This table holds calculated change in volume per atom and distance to the site's neighbours for 12 point defects in crystals that contain silicon, obtained with r2SCAN in VASP.

```
crystal,crystal structure,defect,change in volume (%),mean distance to neighbours (Å)
V5SiB2,I4/mcm,12.5% Cl,1.43,2.32
Al2CoNi4Si3,Amm2,12.5% Ag,5.04,2.68
K2SiF6,Fm-3m,"Rb-doped, cell of 36 atoms",1.99,2.92
Si2Ge3,Cm,12.5% B,-4.21,2.12
HfTiSi2,Pmn2_1,25% Zr,0.60,2.75
Si7Sn9,Cm,5.56% Ga,-1.47,2.48
Hf2Si3C5,P3m1,"Y-doped, cell of 40 atoms",1.06,2.25
In2SiGeO7,Cm,"Cl-doped, cell of 33 atoms",4.78,2.20
Si2Ge,C2/m,"Bi-doped, cell of 24 atoms",2.56,2.64
Hf2SiC,Imm2,12.5% Sn,2.31,2.39
SrSi2,P4_132,"Ga-doped, cell of 24 atoms",0.36,2.45
Zr2PtIr3Si4,P-4m2,"Hf-doped, cell of 30 atoms",-0.21,3.11
```

No clear relation between distance to the site's neighbours and change in volume per atom showed up in this table.